Below are the band gap, density and lattice parameter a of 10 crystals of space group I-43m. They were calculated, not measured. The method was r2SCAN, and the program was VASP. The mean atomic mass depends only on the formula. It is not an output of the calculations.

```json
[
  {"crystal": "K3SbS4", "band gap (eV)": 2.67, "mean atomic mass (u)": 45.91, "density (g/cm³)": 2.62, "a (Å)": 7.75},
  {"crystal": "Li3SbS4", "band gap (eV)": 2.32, "mean atomic mass (u)": 33.85, "density (g/cm³)": 2.81, "a (Å)": 6.84},
  {"crystal": "Na3PSe4", "band gap (eV)": 1.53, "mean atomic mass (u)": 51.98, "density (g/cm³)": 3.55, "a (Å)": 7.30},
  {"crystal": "Na3SbSe4", "band gap (eV)": 1.42, "mean atomic mass (u)": 63.33, "density (g/cm³)": 4.00, "a (Å)": 7.49},
  {"crystal": "Li3NbO4", "band gap (eV)": 4.46, "mean atomic mass (u)": 22.22, "density (g/cm³)": 4.00, "a (Å)": 8.39},
  {"crystal": "GaIn3P4", "band gap (eV)": 0.00, "mean atomic mass (u)": 67.26, "density (g/cm³)": 5.57, "a (Å)": 6.84},
  {"crystal": "Li3BiO4", "band gap (eV)": 1.66, "mean atomic mass (u)": 36.72, "density (g/cm³)": 5.97, "a (Å)": 8.68},
  {"crystal": "TaTl3S4", "band gap (eV)": 2.87, "mean atomic mass (u)": 115.29, "density (g/cm³)": 6.60, "a (Å)": 7.74},
  {"crystal": "VTl3Se4", "band gap (eV)": 1.82, "mean atomic mass (u)": 122.50, "density (g/cm³)": 6.80, "a (Å)": 7.82},
  {"crystal": "TaTl3O4", "band gap (eV)": 2.84, "mean atomic mass (u)": 107.26, "density (g/cm³)": 8.80, "a (Å)": 6.87}
]
```

- The density ranges from 2.62 g/cm³ for K3SbS4 to 8.80 g/cm³ for TaTl3O4.
- The mean atomic mass and the density tend to rise together. This holds for most, though not necessarily all, entries.
- An exception appears with K3SbS4 and Li3NbO4. With 45.91 u, K3SbS4 has the higher mean atomic mass, while Li3NbO4 has 22.22 u. The density of K3SbS4, 2.62 g/cm³, is lower than the 4.00 g/cm³ of Li3NbO4.
- K3SbS4 has the heavier atoms of the two. It is nevertheless the less dense one. Its atoms take up more room: 29.1 Å³ against 9.2 Å³ for Li3NbO4. Density is mean atomic mass over volume per atom. The larger volume therefore explains the difference.
- Na3SbSe4 and Li3BiO4 likewise contradict the tendency. Of the two, Na3SbSe4 has the higher mean atomic mass (63.33 u versus 36.72 u). The density of Na3SbSe4 (4.00 g/cm³) is still lower than that of Li3BiO4 (5.97 g/cm³).
- Comparison: Na3SbSe4 against Li3BiO4. The mean atomic mass is larger for Na3SbSe4. Its volume per atom is also larger, 26.3 Å³ against 10.2 Å³. Density equals mean atomic mass divided by volume per atom. The volume difference is the reason Na3SbSe4 is less dense.
- Taken together, the 3 crystals that contain thallium average 7.40 g/cm³ in density. The remaining crystals average 4.07 g/cm³.